**Rhodium-doped crystals: substitution energy and distance to the site's neighbours**

Below are 12 rhodium-doped crystals with their substitution energy and distance to the site's neighbours. The values come from calculations with r2SCAN, run in the unnamed plane-wave code.

```
crystal	crystal structure	defect	substitution energy (eV)	mean distance to neighbours (Å)
GeTe	R3m	Rh-doped, cell of 32 atoms	0.480	2.8085
MnCo2Sn	Heusler	Rh-doped, cell of 32 atoms	-0.863	2.6385
GaSb	zinc blende	Rh-doped, cell of 32 atoms	1.311	2.5633
FeNi3	Cu3Au type	Rh-doped, cell of 32 atoms	0.835	2.5158
TaCo2	cubic Laves	Rh-doped, cell of 24 atoms	-0.214	2.4624
WN	WC type	Rh-doped, cell of 36 atoms	-0.331	2.3572
MoN	P6_3/mmc	Rh-doped, cell of 32 atoms	2.064	2.3059
Cu2ZnSnS4	I-4	Rh-doped, cell of 32 atoms	1.165	2.2936
SiC	P6_3mc	Rh-doped, cell of 32 atoms	4.285	2.0045
InN	wurtzite	Rh-doped, cell of 36 atoms	3.588	2.0016
TiO2	I4_1/amd	Rh-doped, cell of 30 atoms	8.734	1.9736
LiNbO3	R3c	Rh-doped, cell of 40 atoms	8.979	1.9669
```

The largest value of the distance to the site's neighbours is 2.8085 Å, for Rh-doped GeTe. The smallest is 1.9669 Å, for Rh-doped LiNbO3. Crystals with a larger distance to the site's neighbours mostly have a lower substitution energy.

One exception is Rh-doped GaSb. It has a larger distance to the site's neighbours than Rh-doped WN (2.5633 Å against 2.3572 Å), but a higher substitution energy (1.311 eV against -0.331 eV). The distance to the site's neighbours of Rh-doped InN is 2.0016 Å, that of Rh-doped TiO2 is 1.9736 Å. These are almost equal. The substitution energy, however, is 3.588 eV for Rh-doped InN and 8.734 eV for Rh-doped TiO2.

All defects are neutral. Atoms are exchanged with the pure elements.